### Crystals that contain tin: densities of states near the Fermi level

I ran LDA calculations in GPAW 26.7.0 for 12 crystals that contain tin, and the table collects the resulting densities of states near the Fermi level. Before these calculations, I had relaxed the crystal structures with PBEsol. The mean atomic mass is not a result of the calculations. I read it off the formula.

| crystal | mean atomic mass (u) | DOS within 0.2 eV of the Fermi level (states/eV per atom) |
|---|---|---|
| LiSnPb2 (Heusler) | 135 | 0.56 |
| TiSn2 (I4/mcm) | 95 | 0.80 |
| MnNiRhSn (F-43m) | 84 | 0.75 |
| Sn6BiAs (R3m) | 125 | 0.44 |
| CuAu2Sn (P4mm) | 144 | 0.28 |
| Si6SnC (R3m) | 37 | 0.09 |
| Co3GeSnS2 (R-3m) | 62 | 0.66 |
| TaGeSnC (P3m1) | 96 | 0.51 |
| ZnCu2SnO4 (P-3m1) | 47 | 0.57 |
| Ga2CuSn (Pmm2) | 80 | 0.31 |
| GaFe4Os2Sn (Amm2) | 99 | 1.15 |
| SiGeSn2 (Fmm2) | 85 | 0.37 |

In this table I find no clear connection between the mean atomic mass and the density of states near the Fermi level. If I sort the table by density of states near the Fermi level, GaFe4Os2Sn comes out on top at 1.15 states/eV per atom and Si6SnC at the bottom at 0.09 states/eV per atom.